Fermi velocity and density of states near the Fermi level, crystals with the Heusler structure

The table lists Fermi velocity and density of states near the Fermi level for 11 crystals with the Heusler structure, calculated with LDA in FLEUR MaX-R8.1. Geometries come from an earlier relaxation with PBEsol. The mean atomic mass is fixed by the formula and is not a result of the runs.

```
crystal  mean atomic mass (u)  mean Fermi velocity (×10⁵ m/s)  DOS within 0.2 eV of the Fermi level (states/eV per atom)
CrAlCo2                 49.21                            1.22                                                        1.1
VCdFe2                  68.76                            1.71                                                        0.9
ZnFe2Ru                 69.53                            1.74                                                        1.4
TiGaFe2                 57.32                            1.96                                                        1.0
Mn2MoSi                 58.48                            2.34                                                        0.5
NbAlNi2                 59.32                            3.19                                                        0.6
YbInAu2                170.45                            3.90                                                        1.0
AlNi2W                  82.05                            4.04                                                        0.6
GaPt2W                 160.93                            4.48                                                        0.8
Ni2AgGe                 74.47                            5.66                                                        0.6
LiZn2Ag                 61.39                           12.45                                                        0.3
```

On the whole, Fermi velocity runs against density of states near the Fermi level: the higher the density of states near the Fermi level, the lower the Fermi velocity, with exceptions. Compare GaPt2W and Mn2MoSi. GaPt2W has a higher density of states near the Fermi level (0.8 states/eV per atom vs 0.5 states/eV per atom), but its Fermi velocity is higher: 4.48 ×10⁵ m/s vs 2.34 ×10⁵ m/s.